Cadmium-doped crystals that contain platinum: substitution energy and distance to the site's neighbours

The table below lists the substitution energy and distance to the site's neighbours of 6 cadmium-doped crystals that contain platinum, all calculated with HSE06 in the unnamed plane-wave code.

```
crystal	crystal structure	defect	substitution energy (eV)	mean distance to neighbours (Å)
Ag3Pt	Cu3Au type	Cd-doped, cell of 32 atoms	-0.854	2.8870
PtSi	Pnma	Cd-doped, cell of 32 atoms	0.333	2.7488
In2Pt	antifluorite	Cd-doped, cell of 24 atoms	0.358	2.8121
GaPt5P	P4/mmm	Cd-doped, cell of 28 atoms	0.748	2.8388
Mg2TaPt3	P4/mmm	Cd-doped, cell of 24 atoms	0.886	2.8431
AlPt3	Cu3Au type	Cd-doped, cell of 32 atoms	2.368	2.8112
```

There is no evident pattern connecting the distance to the site's neighbours with the substitution energy among these crystals. Of all the crystals in the table, Cd-doped AlPt3 has the highest substitution energy, at 2.368 eV, and Cd-doped Ag3Pt has the lowest, at −0.854 eV.